# Results for crystals of space group F-43m that contain nitrogen: minimum direct gap and elastic constant C11

Listed here are the minimum direct gap and elastic constant C11 of 6 crystals of space group F-43m that contain nitrogen, as obtained from PBEsol calculations run in Quantum ESPRESSO. The mean atomic mass is given by the formula of each crystal and was not computed.

```
crystal	mean atomic mass (u)	minimum direct gap (eV)	C11 (GPa)
Si4GePbN8	36.02	1.948	373
HfSi4GeN8	33.97	3.170	382
Hf5GeN8	76.94	0.777	349
TiSi5N8	21.45	3.185	450
TiSi4GeN8	24.64	3.126	426
HfSi5N8	30.78	3.373	401
```

Of the crystals in the table, TiSi5N8 has the highest elastic constant C11 (450 GPa) and Hf5GeN8 the lowest (349 GPa). The order of the crystals by mean atomic mass is the exact reverse of their order by elastic constant C11. If we separate the 3 crystals that contain hafnium from the rest, their mean elastic constant C11 is 377 GPa, against 416 GPa for the rest.